This table holds shear modulus and bulk modulus of 15 crystals that contain nickel, each computed with MACE-MPA-0 using MACE.

| crystal | shear modulus (GPa) | bulk modulus (GPa) |
|---|---|---|
| CoNiPd2Si2Sn2 (Pm) | 28.7 | 104 |
| InNi2 (C2/m) | 30.8 | 108 |
| Ti2ZnNi (P4/mmm) | 33.1 | 125 |
| InNi2As (Pmn2_1) | 39.6 | 103 |
| Al4NiRu (R-3m) | 41.3 | 110 |
| Hf2MnNi (P4/mmm) | 64.9 | 133 |
| Zn2NiPt3 (C2/m) | 66.2 | 184 |
| NiPdSi2 (P2_1/m) | 66.5 | 158 |
| CoNi5Pd2Si8 (Pm) | 69.6 | 160 |
| CdNiO2 (Fd-3m) | 80.4 | 174 |
| MnFeNi6 (Pmm2) | 83.4 | 185 |
| FeCoNi6 (Pmm2) | 96.0 | 210 |
| Co3Ni (P4/mmm) | 109.0 | 213 |
| FeCo7Ni8 (Fmmm) | 111.9 | 219 |
| Fe5CoNi2B8 (Pm) | 128.7 | 248 |

The bulk modulus spans 103 GPa (InNi2As) to 248 GPa (Fe5CoNi2B8). In most cases a higher shear modulus comes with a higher bulk modulus.

InNi2As and InNi2 run against this: InNi2As has the higher shear modulus (39.6 GPa against 30.8 GPa), yet its bulk modulus is lower, 103 GPa against 108 GPa. Mean bulk modulus: 216 GPa for the 4 crystals that contain iron, 143 GPa for the rest.